**Point defects in crystals that contain barium: distance to the site's neighbours, substitution energy and change in volume per atom**

Calculations with PET-OMat-S, carried out in UPET, yielded the distance to the site's neighbours, substitution energy and change in volume per atom of the 11 point defects in crystals that contain barium shown in the table.

```
crystal      crystal structure                      defect  mean distance to neighbours (Å)  substitution energy (eV)  change in volume (%)
Ba2CaIrO6                Fm-3m  Sb-doped, cell of 40 atoms                             2.01                      −2.4                   0.9
Ba2TiSnO6                Fm-3m  Ta-doped, cell of 40 atoms                             2.03                      −4.5                  −0.4
BaIn2O4                 P2_1/m  Ga-doped, cell of 28 atoms                             2.11                      −0.1                  −1.9
BaBiO3                     R-3  Sn-doped, cell of 30 atoms                             2.12                      −1.6                  −2.4
Ba2SrPt3Sb3                R32  Sn-doped, cell of 36 atoms                             2.63                       0.5                   0.2
BaY2O4                  spinel  Cs-doped, cell of 56 atoms                             2.69                       3.8                   0.8
BaSrNb2O6                Fm-3m  La-doped, cell of 40 atoms                             2.87                       0.3                   0.1
BaSnO3        cubic perovskite  Li-doped, cell of 40 atoms                             2.89                       4.5                  −1.0
Ba2MgAs2                Cmc2_1  Rb-doped, cell of 30 atoms                             3.44                       1.9                   0.2
BaCaAl8                   Cmmm  Cs-doped, cell of 40 atoms                             3.54                       2.1                   0.6
Ba3Al3Ga2             P6_3/mmc   K-doped, cell of 32 atoms                             3.61                       1.0                   0.0
```

In most cases, the substitution energy is higher where the distance to the site's neighbours is larger. The tendency is not followed by K-doped Ba3Al3Ga2 and Cs-doped BaY2O4. Although the distance to the site's neighbours of K-doped Ba3Al3Ga2 is larger (3.61 Å against 2.69 Å), its substitution energy is lower than that of Cs-doped BaY2O4 (1.0 eV against 3.8 eV). La-doped BaSrNb2O6 and Li-doped BaSnO3 are nearly alike in distance to the site's neighbours (2.87 Å and 2.89 Å) yet differ clearly in substitution energy (0.3 eV and 4.5 eV). Defect energies are stated for neutral defects, with atoms exchanged with the pure elements.